The following table gathers 10 molybdenum-doped crystals, together with their maximum gap near the Fermi level and change in volume per atom as calculated at the r2SCAN level in the unnamed plane-wave code.

```json
[
  {"crystal": "HfW2O8", "crystal structure": "P-3m1", "defect": "Mo-doped, cell of 33 atoms", "max. gap near the Fermi level (eV)": 4.086, "change in volume (%)": -0.01},
  {"crystal": "ZnWO4", "crystal structure": "P2/c", "defect": "Mo-doped, cell of 24 atoms", "max. gap near the Fermi level (eV)": 2.957, "change in volume (%)": -0.14},
  {"crystal": "Si2N2O", "crystal structure": "Cmc2_1", "defect": "Mo-doped, cell of 60 atoms", "max. gap near the Fermi level (eV)": 1.907, "change in volume (%)": 1.53},
  {"crystal": "HfO2", "crystal structure": "P2_1/c", "defect": "Mo-doped, cell of 24 atoms", "max. gap near the Fermi level (eV)": 1.750, "change in volume (%)": -0.90},
  {"crystal": "BaTiO3", "crystal structure": "Amm2", "defect": "Mo-doped, cell of 40 atoms", "max. gap near the Fermi level (eV)": 1.591, "change in volume (%)": -0.35},
  {"crystal": "SiC", "crystal structure": "P6_3mc", "defect": "Mo-doped, cell of 48 atoms", "max. gap near the Fermi level (eV)": 0.931, "change in volume (%)": 1.61},
  {"crystal": "CdSiP2", "crystal structure": "I-42d", "defect": "Mo-doped, cell of 40 atoms", "max. gap near the Fermi level (eV)": 0.788, "change in volume (%)": -0.93},
  {"crystal": "Si", "crystal structure": "Cmcm", "defect": "Mo-doped, cell of 36 atoms", "max. gap near the Fermi level (eV)": 0.474, "change in volume (%)": 1.15},
  {"crystal": "PbTe", "crystal structure": "rock salt", "defect": "Mo-doped, cell of 32 atoms", "max. gap near the Fermi level (eV)": 0.317, "change in volume (%)": -1.87},
  {"crystal": "Cu2O", "crystal structure": "Pn-3m", "defect": "Mo-doped, cell of 48 atoms", "max. gap near the Fermi level (eV)": 0.273, "change in volume (%)": 1.33}
]
```

The maximum gap near the Fermi level is largest for Mo-doped HfW2O8, at 4.086 eV, and smallest for Mo-doped Cu2O, at 0.273 eV. If you compare the change in volume per atom with the maximum gap near the Fermi level, you will not find a consistent pattern in this table. If we split the table into the 6 crystals that contain oxygen and the remaining ones, the mean maximum gap near the Fermi level is 2.094 eV for the first group and 0.628 eV for the second.